**A table of band gap, ionisation energy and electron affinity for films that contain aluminium**

The table lists the band gap, ionisation energy and electron affinity of 17 films that contain aluminium, calculated with RPBE in VASP. The calculations used crystal structures that had been relaxed beforehand with PBEsol.

| crystal | crystal structure | film | band gap (eV) | ionisation energy (eV) | electron affinity (eV) |
|---|---|---|---|---|---|
| ScAlO3(11-20) | R3c | 10.1 Å | 3.99 | 6.474 | 2.49 |
| TaAlO4(010) | C2/c | 15.0 Å | 3.13 | 6.810 | 3.68 |
| Al4SiO8(001) | C2/m | 14.8 Å | 2.71 | 6.396 | 3.69 |
| AlN(10-10) | wurtzite | 10.8 Å | 2.70 | 5.505 | 2.80 |
| ScAlGaN3(010) | Imm2 | 4.3 Å | 1.95 | 4.209 | 2.26 |
| ScAlN2(10-10) | R-3m | 3.5 Å | 1.68 | 4.180 | 2.50 |
| AlCuO2(11-20) | P6_3/mmc | 7.1 Å | 1.58 | 4.410 | 2.83 |
| Al5As2P3(100) | Imm2 | 7.9 Å | 1.35 | 5.544 | 4.19 |
| AlBSbAs(11-20) | R3m | 3.8 Å | 1.29 | 5.186 | 3.90 |
| Al2AsP(11-20) | R3m | 7.9 Å | 1.27 | 5.490 | 4.22 |
| AlGaBi2(11-20) | P3m1 | 4.5 Å | 1.16 | 4.598 | 3.44 |
| InAlN2(010) | Pmc2_1 | 17.3 Å | 1.07 | 4.976 | 3.91 |
| AlIn2P2N(11-20) | P3m1 | 7.7 Å | 1.01 | 5.244 | 4.23 |
| AlAs(110) | zinc blende | 14.1 Å | 0.86 | 5.259 | 4.40 |
| AlGaAsN(11-20) | P3m1 | 7.1 Å | 0.62 | 4.886 | 4.27 |
| Al3Ga2Sb5(100) | C2 | 19.4 Å | 0.56 | 4.482 | 3.92 |
| AlSb(110) | zinc blende | 10.9 Å | 0.51 | 4.756 | 4.24 |

The largest electron affinity belongs to AlAs(110), at 4.40 eV, while ScAlGaN3(010) has the smallest, at 2.26 eV. As a tendency, the electron affinity decreases as the band gap increases, so crystals with a larger band gap mostly show a smaller electron affinity. Compared with ScAlN2(10-10), TaAlO4(010) has a larger band gap (3.13 eV against 1.68 eV) but a larger electron affinity (3.68 eV against 2.50 eV), which runs against the trend. Another exception is found for Al4SiO8(001). With 2.71 eV, its band gap is larger than the 1.58 eV of AlCuO2(11-20), but its electron affinity (3.69 eV) is larger than that of AlCuO2(11-20) (2.83 eV). The 3 crystals that contain scandium have a mean electron affinity of 2.42 eV, while the others have one of 3.84 eV.